**The maximum atomic spin moment, density of states near the Fermi level and degree of spin polarisation near the Fermi level of crystals of space group P-6m2**

The table below lists the maximum atomic spin moment, density of states near the Fermi level and degree of spin polarisation near the Fermi level of 11 crystals of space group P-6m2, calculated with PBE in VASP 6.6.1. Before these calculations were made, the crystal structures had been relaxed with a different method, PBEsol. We should add that the mean atomic mass does not come from the calculations, since it is fixed by the chemical formula alone.

| crystal | max. spin moment of an atom (μB) | DOS within 0.2 eV of the Fermi level (states/eV per atom) | degree of spin polarisation (%) | mean atomic mass (u) |
|---|---|---|---|---|
| Y2MnCoO6 | 3.515 | 0.42 | 70.48 | 38.77 |
| Mn2AlAs3 | 2.883 | 0.66 | 18.09 | 60.27 |
| Y2CrCoO6 | 2.708 | 0.62 | 4.64 | 38.47 |
| Y2CoNiO6 | 1.735 | 0.72 | 68.34 | 39.14 |
| Co7Ir | 1.646 | 0.99 | 35.16 | 75.59 |
| Y2AlCoO6 | 1.598 | 0.38 | 84.33 | 35.97 |
| ZnCo3NiCu3 | 1.520 | 0.81 | 54.30 | 61.44 |
| FeSbTe2S2 | 1.401 | 0.64 | 11.90 | 82.82 |
| VTl2CS | 0.959 | 0.55 | 68.74 | 100.75 |
| Co4GeSn | 0.756 | 1.30 | 44.67 | 71.18 |
| Ru4GeSn | 0.597 | 1.38 | 32.75 | 99.27 |

On the whole, crystals with a higher mean atomic mass tend to have a smaller maximum atomic spin moment, although the trend is not without exceptions. Looking closely, Mn2AlAs3 and Y2AlCoO6 do not fit the pattern. The mean atomic mass is 60.27 u for Mn2AlAs3 and 35.97 u for Y2AlCoO6, while the maximum atomic spin moment is 2.883 μB for Mn2AlAs3 and 1.598 μB for Y2AlCoO6, so the maximum atomic spin moment of Mn2AlAs3 is larger.